The table lists elastic constant C33 and shear modulus for 16 crystals that contain tungsten, all calculated with SevenNet-l3i5 in SevenNet 0.13.0.

```
crystal,structure,C33 (GPa),shear modulus (GPa)
TaAl10W,P312,190.3,39.1
TaNb2Ru2W,P4mm,239.5,28.7
WN,wurtzite,733.9,73.5
Ta2WCN2,P3m1,675.2,160.0
ZrWC,P3m1,306.5,73.5
NbWSi3C5,P3m1,418.0,56.5
TiWC,P3m1,370.5,83.5
TiCo6W,P-6m2,369.5,74.0
Ta2WMoP4,P3m1,464.1,101.0
Ru4W,I4/m,351.4,85.5
VWCN,P3m1,696.4,162.5
Zr3WMo2N6,P3m1,559.0,98.2
HfW2C3,P-3m1,404.9,85.9
TaWGe,I4mm,287.6,62.5
Ag3W,I4/mmm,125.5,36.9
Co3WSi4,R3,311.8,64.3
```

Range of shear modulus: from 28.7 GPa for TaNb2Ru2W up to 162.5 GPa for VWCN. In crystals whose elastic constant C33 is higher, the shear modulus is mostly higher.

Compare WN with HfW2C3: WN has the higher elastic constant C33 (733.9 GPa against 404.9 GPa) but the lower shear modulus (73.5 GPa against 85.9 GPa). Mean shear modulus: 123.5 GPa for the 4 crystals that contain nitrogen, 66.0 GPa for the rest.